# Crystals of space group Aem2 compared by band gap and effective electron mass

For 7 crystals of space group Aem2, we calculated band gap and effective electron mass with PBEsol, using GPAW 26.7.0. The results are given in the following table. The mean atomic mass listed in the table is not a calculated result. It follows directly from the chemical formula.

```
crystal     band gap (eV)  mean atomic mass (u)  electron mass (mₑ)
Zn2AlCuTe4          0.927                  91.5               0.099
CdAg2SiSe4          0.311                  84.0               0.070
Ga2HgS4             0.981                  66.9               0.170
ZnIn2S4             1.403                  60.5               0.174
MgAg2GeS4           0.669                  55.1               0.154
AlGaAg2S4           0.401                  55.1               0.148
Mg2SiSnN4           1.462                  31.4               0.241
```

At the upper end of the effective electron mass column stands Mg2SiSnN4 with 0.241 mₑ. At the lower end stands CdAg2SiSe4 with 0.070 mₑ. When the crystals are compared pairwise, the one with the larger band gap mostly has the larger effective electron mass too. Not every pair follows the rule. For Zn2AlCuTe4 the band gap is 0.927 eV and for MgAg2GeS4 it is 0.669 eV, yet the effective electron mass of Zn2AlCuTe4 (0.099 mₑ) is smaller than that of MgAg2GeS4 (0.154 mₑ). Among the entries, 3 contain silver. Their mean effective electron mass is 0.124 mₑ, compared with 0.171 mₑ for the rest.